# Crystals that contain nickel: longitudinal speed of sound, elastic constant C12 and elastic constant C11

The table lists longitudinal speed of sound, elastic constant C12 and elastic constant C11 for 7 crystals that contain nickel, calculated with MACE-MPA-0 in MACE 0.3.16.

```
crystal,longitudinal speed of sound (km/s),C12 (GPa),C11 (GPa)
V3Co2NiSi3 (P3m1),6.12,105.8,201.39
Hf2MnNi (P4/mmm),4.22,85.1,250.87
InNi6Sn (P4/mmm),5.28,128.3,227.99
Ni2SnBi (P-6m2),3.84,75.3,137.38
AlNi (CsCl type),6.68,149.6,213.73
Ni2IrSi6 (I4/mmm),6.12,132.1,231.17
Ni2Ir7 (P-31m),5.48,248.6,634.77
```

The longitudinal speed of sound and the elastic constant C12 tend to rise together: a higher longitudinal speed of sound usually comes with a higher elastic constant C12. Compare V3Co2NiSi3 with Ni2Ir7. With 6.12 km/s, V3Co2NiSi3 has a higher longitudinal speed of sound than Ni2Ir7 (5.48 km/s), and still its elastic constant C12 of 105.8 GPa is lower than that of Ni2Ir7, which is 248.6 GPa.